Using UPET and PET-MAD-S 1.6, the volume per atom and density were calculated for 13 crystals that contain cadmium. The results are tabulated below. The mean atomic mass column follows from the formula of each crystal and is included for reference.

```
crystal     structure  volume per atom (Å³)  density (g/cm³)  mean atomic mass (u)
ZnInCdPt         P4mm                17.911           11.304                 121.9
Cd5HgO6          C2/m                13.224            8.985                  71.6
CdHgTeS          Pmm2                30.191            6.499                 118.2
Zn3CdO4            Pm                12.794            6.044                  46.6
ZnCdMo2O8          P2                11.701            5.886                  41.5
GaCdSbTe          R3m                32.015            5.595                 107.9
ZnCdHgS3         Imm2                23.530            5.582                  79.1
ZnCdSe2        Pmn2_1                25.585            5.447                  83.9
Cd5TeSe2S2      I-4m2                28.555            5.302                  91.2
Cd4TeS3         P-43m                27.625            5.060                  84.2
MgZnCdTe3        Imm2                32.341            5.005                  97.5
Be3Cd3SeS5       P3m1                20.070            4.161                  50.3
MgCdS2             Cm                23.951            3.481                  50.2
```

Crystals with a higher mean atomic mass tend to have a larger volume per atom as well, although the trend is not without exceptions. A case that does not fit is the comparison of ZnInCdPt (mean atomic mass 121.9 u, volume per atom 17.911 Å³) with Cd4TeS3 (mean atomic mass 84.2 u, volume per atom 27.625 Å³), where the higher mean atomic mass is accompanied by a smaller volume per atom.